Drude plasma energy, volume per atom and basal-plane product of resistivity and mean free path of crystals that contain germanium

For 14 crystals that contain germanium, the Drude plasma energy, volume per atom and basal-plane product of resistivity and mean free path were calculated with PBEsol using the unnamed plane-wave code, and the results are given below.

| crystal | Drude plasma energy (eV) | volume per atom (Å³) | basal-plane product of resistivity and mean free path (×10⁻¹⁶ Ω m²) |
|---|---|---|---|
| Ge2O (CdI2 type) | 8.556 | 14.1 | 6.755 |
| TaNiGe (P6_3mc) | 2.719 | 14.1 | 73.959 |
| WSiGe (I4mm) | 2.799 | 14.1 | 48.892 |
| NbNiGe (P6_3mc) | 2.499 | 14.1 | 63.808 |
| VWGe (I4mm) | 5.166 | 14.2 | 9.820 |
| TiNbGe (P3m1) | 3.699 | 17.0 | 10.392 |
| LuPdGe (P6_3mc) | 4.715 | 18.3 | 15.648 |
| NbGeSb (P4/nmm) | 2.240 | 18.7 | 39.104 |
| Ga2Ge (I4/mcm) | 8.574 | 18.9 | 9.014 |
| Sc2Ge (P6_3/mmc) | 3.557 | 19.0 | 18.967 |
| SrRhGe3 (I4mm) | 4.179 | 19.7 | 21.389 |
| Mg2Ge (I4/mcm) | 6.865 | 20.5 | 15.382 |
| ZrGeSb (P4/nmm) | 4.377 | 20.6 | 13.547 |
| TiGe (P6_3/mmc) | 1.925 | 20.8 | 76.316 |

The basal-plane product of resistivity and mean free path and the Drude plasma energy tend to move in opposite directions: a larger basal-plane product of resistivity and mean free path usually goes with a lower Drude plasma energy. The tendency does not hold for LuPdGe and TiNbGe. Although the basal-plane product of resistivity and mean free path of LuPdGe, 15.648 ×10⁻¹⁶ Ω m², is larger than that of TiNbGe, 10.392 ×10⁻¹⁶ Ω m², its Drude plasma energy of 4.715 eV is higher than the 3.699 eV of TiNbGe. TaNiGe compared with NbGeSb gives a second exception. Its basal-plane product of resistivity and mean free path is larger (73.959 ×10⁻¹⁶ Ω m² against 39.104 ×10⁻¹⁶ Ω m²), and its Drude plasma energy is nevertheless higher (2.719 eV against 2.240 eV). TiGe has the largest basal-plane product of resistivity and mean free path, 76.316 ×10⁻¹⁶ Ω m², while Ge2O has the smallest, 6.755 ×10⁻¹⁶ Ω m².